For 12 crystals of space group P6_3/mmc, the density and formation energy were calculated with SevenNet-l3i5. The calculations were run in SevenNet, and the results are collected in the table below. The column of mean atomic masses is derived from the formula, not from the calculations.

\begin{tabular}{lrrr}
\hline
crystal & density (g/cm³) & mean atomic mass (u) & formation energy (eV/atom) \\
\hline
PtRu2 & 15.169 & 132 & 0.06 \\
Ta2Al3Ir & 11.285 & 106 & -0.61 \\
Mn2Sn & 7.854 & 76 & 0.12 \\
MnNiGe & 8.216 & 62 & -0.27 \\
V2SnC & 7.030 & 58 & -0.38 \\
KSmO2 & 4.497 & 55 & -2.46 \\
GaInCd2O5 & 6.389 & 54 & -1.37 \\
Ti3Ga & 5.426 & 53 & -0.36 \\
GaCuO2 & 6.045 & 41 & -1.33 \\
Al5Cu2 & 4.148 & 37 & -0.11 \\
CaClF & 2.791 & 32 & -3.14 \\
NaBC & 2.632 & 15 & -0.06 \\
\hline
\end{tabular}

The density ranges from 2.632 g/cm³ for NaBC to 15.169 g/cm³ for PtRu2. Crystals with a higher mean atomic mass tend to have a higher density as well. The tendency does not hold for KSmO2 and GaCuO2. Of the two, KSmO2 has the higher mean atomic mass, at 55 u compared with 41 u. Its density, however, is lower: 4.497 g/cm³ compared with 6.045 g/cm³. Density is the mean atomic mass divided by the volume per atom. The atoms of KSmO2 are heavier than those of GaCuO2. They also take up more room, with 20.4 Å³ against 11.4 Å³. The gain in volume is larger than the gain in mass, so KSmO2 is the less dense of the two.